Films with (10-10) faces and their band gap and electron affinity

The band gap and electron affinity shown here for 14 films with (10-10) faces were not measured but calculated, with HSE06@PBE as implemented in GPAW. Before these calculations, the structures were relaxed with PBEsol.

| crystal | crystal structure | film | band gap (eV) | electron affinity (eV) |
|---|---|---|---|---|
| LuF3(10-10) | P-3m1 | 13.2 Å | 9.9 | 1.546 |
| BeO(10-10) | wurtzite | 7.0 Å | 7.3 | 1.147 |
| BaCl2(10-10) | P-62m | 13.9 Å | 6.1 | 1.768 |
| BN(10-10) | wurtzite | 4.4 Å | 5.5 | 1.017 |
| LiAgCl2(10-10) | R-3m | 5.4 Å | 4.0 | 3.119 |
| AlN(10-10) | – | 8 Å, Al at the surface | 3.8 | 2.729 |
| NaLi2H3(10-10) | P-3m1 | 10.5 Å | 3.0 | 1.195 |
| ZnTe(10-10) | wurtzite | 11.1 Å | 2.6 | 3.055 |
| GaInS3(10-10) | R32 | 7.3 Å | 2.4 | 4.662 |
| InP(10-10) | wurtzite | 3.6 Å | 2.4 | 3.265 |
| MgZnO2(10-10) | R-3m | 5.2 Å | 2.3 | 3.138 |
| GaP(10-10) | wurtzite | 10.0 Å | 2.1 | 3.524 |
| Pb6SeS5(10-10) | P-3m1 | 7.3 Å | 1.5 | 3.989 |
| BaNaBi(10-10) | P-62m | 7.4 Å | 0.7 | 2.425 |

The band gap and the electron affinity tended to move in opposite directions: where the band gap was larger, the electron affinity was usually smaller. A comparison of GaInS3(10-10) and BaNaBi(10-10) gave a contrary result: GaInS3(10-10) had a larger band gap (2.4 eV, against 0.7 eV for BaNaBi(10-10)), but its electron affinity was larger (4.662 eV, against 2.425 eV). The tendency was also broken by LuF3(10-10), whose band gap of 9.9 eV was larger than the 5.5 eV of BN(10-10), even though its electron affinity was larger, at 1.546 eV compared with 1.017 eV for BN(10-10).